Minimum direct gap, effective hole mass and effective electron mass for crystals that contain oxygen

The table below lists the minimum direct gap, effective hole mass and effective electron mass of 12 crystals that contain oxygen, calculated at the PBE level with Quantum ESPRESSO.

| crystal | minimum direct gap (eV) | hole mass (mₑ) | electron mass (mₑ) |
|---|---|---|---|
| MgZn5O6 (P3m1) | 0.998 | 0.6 | 0.184 |
| HfZn2SnO6 (R3) | 2.537 | 4.3 | 0.287 |
| ScGa3O6 (P-3m1) | 2.191 | 0.7 | 0.289 |
| AlGaO3 (Cm) | 3.147 | 3.7 | 0.314 |
| TaPb2BiO6 (Fm-3m) | 1.069 | 0.3 | 0.338 |
| Ba2TeO (R-3m) | 1.558 | 0.5 | 0.426 |
| RbZr2InO6 (I-42m) | 1.722 | 1.5 | 0.448 |
| SiAs2O7 (P6_3/m) | 2.862 | 2.8 | 0.565 |
| Ag2CO3 (P-1) | 1.261 | 1.8 | 0.791 |
| TiO2 (Pa-3) | 1.737 | 0.8 | 0.812 |
| CaHfAl2O6 (Imm2) | 4.251 | 1.2 | 1.156 |
| LaSc2AlO6 (R3) | 4.317 | 2.2 | 1.282 |

The data suggest that the minimum direct gap is generally larger for crystals with a larger effective hole mass. Compare Ag2CO3 with ScGa3O6: effective hole mass 1.8 mₑ against 0.7 mₑ, minimum direct gap 1.261 eV against 2.191 eV. Here the larger effective hole mass comes with a smaller minimum direct gap, contrary to the tendency. At the top of the range for minimum direct gap is LaSc2AlO6, with 4.317 eV. At the bottom is MgZn5O6, with 0.998 eV.